### Computed mean nearest-neighbour distance and density of states near the Fermi level for sheets that contain selenium

Below are mean nearest-neighbour distance and density of states near the Fermi level of 12 sheets that contain selenium, calculated with rev-vdW-DF2 using Quantum ESPRESSO 7.5.

```
crystal	form	mean nearest-neighbour distance (Å)	DOS within 0.2 eV of the Fermi level (states/eV per atom)
PtSe2	4 layers	2.53	0.2
TiSe2	3 layers	2.55	0.3
HgGeSe2	turned 180°, Se over Hg	2.62	0.2
HfWSe4	2 layers	2.58	0.5
CdSiTe2Se	2 layers	2.78	0.4
Ti3Te2Se4	single layer	2.60	0.4
Pt3Te2Se4	single layer	2.59	0.3
HfSnTe2Se2	single layer	2.74	0.2
VSe2	5 layers	2.47	0.8
HfTeSe	2 layers	2.74	0.2
GeTeSe	single layer	2.70	0.9
SnPbTeSe2	single layer	2.84	0.4
```

Here the density of states near the Fermi level and the mean nearest-neighbour distance look unrelated.